The table lists the bulk modulus, shear modulus, mean nearest-neighbour distance and minimum optical phonon frequency of 14 crystals that contain zinc. All values were calculated with MACE-MPA-0 in MACE.

```
crystal	structure	bulk modulus (GPa)	shear modulus (GPa)	mean nearest-neighbour distance (Å)	min. optical phonon at Γ (cm⁻¹)
MgZnSi2O6	Cm	151.7	45.8	1.7743	-44
Zn3CuO4	P3m1	128.3	31.0	1.9877	53
MgZn4CoO6	P3m1	128.8	40.8	1.9970	53
Ta2Zn2O7	Fd-3m	139.5	71.6	2.0442	-125
ZnCuPb2O6	R3	123.3	32.3	2.0771	94
V4ZnPbC2	P-6m2	158.9	67.5	2.2439	56
EuZn2SeC	P3m1	76.2	35.5	2.3131	76
MgZn5TeS5	P3m1	56.8	19.6	2.3985	23
Mg2ZnCdS4	Cm	56.7	20.0	2.4242	52
ZnAl2P2I2	C2	20.4	12.6	2.4381	44
Li2ZnSi3	P3m1	69.5	28.4	2.5078	124
MgZnSe2	R3m	50.9	20.8	2.5204	53
ZnInNiBi	P3m1	57.3	25.1	2.5935	89
CaLa2HfZn4	R-3m	50.3	19.4	3.0235	51
```

- The mean nearest-neighbour distance ranges from 1.7743 Å for MgZnSi2O6 to 3.0235 Å for CaLa2HfZn4.
- In most cases, a larger mean nearest-neighbour distance goes with a lower bulk modulus.
- Compare V4ZnPbC2 with Zn3CuO4. The mean nearest-neighbour distance of V4ZnPbC2 is larger, at 2.2439 Å against 1.9877 Å. But its bulk modulus is higher, at 158.9 GPa against 128.3 GPa.

In the phonon table, a negative frequency represents an imaginary one. An imaginary frequency implies that the structure is unstable in this form.